## Crystals that contain copper, with density and mean nearest-neighbour distance

For each of 13 crystals that contain copper, density and mean nearest-neighbour distance are given. These were obtained with MACE-MPA-0, run in MACE 0.3.16.

```json
[
  {"crystal": "La2CuAgAs4 (P-4m2)", "density (g/cm³)": 7.09, "mean nearest-neighbour distance (Å)": 2.818},
  {"crystal": "ScCu3 (I4/mmm)", "density (g/cm³)": 6.84, "mean nearest-neighbour distance (Å)": 2.693},
  {"crystal": "MgCu (P4mm)", "density (g/cm³)": 4.53, "mean nearest-neighbour distance (Å)": 2.655},
  {"crystal": "RbCuAgBr4 (I-4m2)", "density (g/cm³)": 3.82, "mean nearest-neighbour distance (Å)": 2.653},
  {"crystal": "Cu3BiTe4 (Fmm2)", "density (g/cm³)": 6.40, "mean nearest-neighbour distance (Å)": 2.636},
  {"crystal": "Co3CuTe4 (P2/m)", "density (g/cm³)": 8.34, "mean nearest-neighbour distance (Å)": 2.628},
  {"crystal": "BaCu2SnSe4 (Ama2)", "density (g/cm³)": 5.31, "mean nearest-neighbour distance (Å)": 2.592},
  {"crystal": "NiCu2Ru (R3m)", "density (g/cm³)": 9.62, "mean nearest-neighbour distance (Å)": 2.551},
  {"crystal": "Al2Cu (P4/mmm)", "density (g/cm³)": 3.91, "mean nearest-neighbour distance (Å)": 2.533},
  {"crystal": "NiCu (Fdd2)", "density (g/cm³)": 8.92, "mean nearest-neighbour distance (Å)": 2.498},
  {"crystal": "CoNi2Cu (P4mm)", "density (g/cm³)": 8.90, "mean nearest-neighbour distance (Å)": 2.483},
  {"crystal": "CuP2 (P2_1/c)", "density (g/cm³)": 4.28, "mean nearest-neighbour distance (Å)": 2.224},
  {"crystal": "SrCu4PbO4 (I-4m2)", "density (g/cm³)": 6.63, "mean nearest-neighbour distance (Å)": 1.980}
]
```

No consistent trend links the mean nearest-neighbour distance to the density across these crystals. NiCu2Ru and Al2Cu have nearly the same mean nearest-neighbour distance (2.551 Å and 2.533 Å), but their density differs clearly: 9.62 g/cm³ against 3.91 g/cm³.